# The static permittivity and volume per atom of crystals that contain barium

Using the unnamed code and r2SCAN, we calculated the static permittivity and volume per atom for 9 crystals that contain barium, and the table shows the results.

| crystal | structure | static relative permittivity | volume per atom (Å³) |
|---|---|---|---|
| Ba2IBrF2 | P4mm | 8.8 | 27.8 |
| BaBr2 | Pnma | 10.4 | 34.6 |
| BaCa3Cl4F4 | I4mm | 13.0 | 19.0 |
| BaSr3O8 | Immm | 14.1 | 14.6 |
| BaSr2O3 | Cmcm | 16.7 | 18.1 |
| Ba2LuSbO6 | Fm-3m | 20.3 | 14.6 |
| Ba2ZrPdO6 | Fm-3m | 24.1 | 13.7 |
| Ba2ZnWO6 | Fm-3m | 31.9 | 13.4 |
| Ba3CaNb2O9 | P-3m1 | 79.6 | 14.7 |

Look down the table and a trend appears: crystals whose static permittivity is higher usually have a volume per atom that is smaller. Not every crystal fits. Ba3CaNb2O9 has a static permittivity of 79.6 and Ba2ZrPdO6 one of 24.1, so the static permittivity of Ba3CaNb2O9 is higher. Yet the volume per atom of Ba3CaNb2O9 is larger: 14.7 Å³ against 13.7 Å³. No crystal in the table exceeds the volume per atom of BaBr2, at 34.6 Å³, and none falls below that of Ba2ZnWO6, at 13.4 Å³.

Not all of these crystals are necessarily real. Calculations of this kind do not show which ones can be made, and a few exist only on paper.